Calculated values of density of states near the Fermi level and change in volume per atom are given below for 10 zinc-doped crystals. All calculations used PBE and were run in the unnamed code.

```
crystal    crystal structure                      defect  DOS within 0.4 eV of the Fermi level (states/eV per atom)  change in volume (%)
Cu3Pt             Cu3Au type  Zn-doped, cell of 32 atoms                                                        0.3                  -0.4
GaAs               NiAs type  Zn-doped, cell of 36 atoms                                                        0.5                  -0.4
Ag3Sn                   Pmmn  Zn-doped, cell of 32 atoms                                                        0.3                  -0.2
AlGaW2B2                Amm2  Zn-doped, cell of 30 atoms                                                        0.2                   0.0
MgAlAu2             P6_3/mmc  Zn-doped, cell of 32 atoms                                                        0.2                   0.1
Al5Cu3Ru2             P4/mmm  Zn-doped, cell of 40 atoms                                                        0.4                   0.2
AlCo4SiO8              F-43m  Zn-doped, cell of 28 atoms                                                        0.5                   0.5
TiPt3Si4                  Pm  Zn-doped, cell of 32 atoms                                                        0.5                   0.5
Ni2B                  I4/mcm  Zn-doped, cell of 24 atoms                                                        0.6                   1.4
CoWP                    Pnma  Zn-doped, cell of 24 atoms                                                        0.7                   1.6
```

There is a general tendency for the density of states near the Fermi level to be higher where the change in volume per atom is larger. This does not hold for every pair. Zn-doped MgAlAu2 has the larger change in volume per atom (0.1 % against -0.4 % for Zn-doped GaAs), yet its density of states near the Fermi level is lower: 0.2 states/eV per atom against 0.5 states/eV per atom.